## Calculation record: density and mean nearest-neighbour distance of crystals of space group P-3m1

The following table holds the density and mean nearest-neighbour distance of 14 crystals of space group P-3m1. The values come from calculations in GPAW with PBEsol.

```
crystal      density (g/cm³)  mean nearest-neighbour distance (Å)
Ni6Cu2AuSn3           10.719                                 2.54
Cu3Bi2                10.249                                 2.64
K2Hg7                  9.934                                 3.11
Ga2InBi3               9.264                                 3.06
NbPbC2                 8.232                                 2.14
Ga3Ni2                 7.967                                 2.42
ZrV2N3                 6.800                                 2.10
Hf3V3Al6C10            6.730                                 2.07
AlGaCu2O4              5.636                                 1.88
CaAg2S2                5.348                                 2.64
Mg5ZnO6                4.149                                 2.11
Al3AsP2                3.607                                 2.53
LiAl2Cu                2.756                                 2.48
LiMg2                  1.421                                 3.08
```

The table shows no clear relation between the density and the mean nearest-neighbour distance.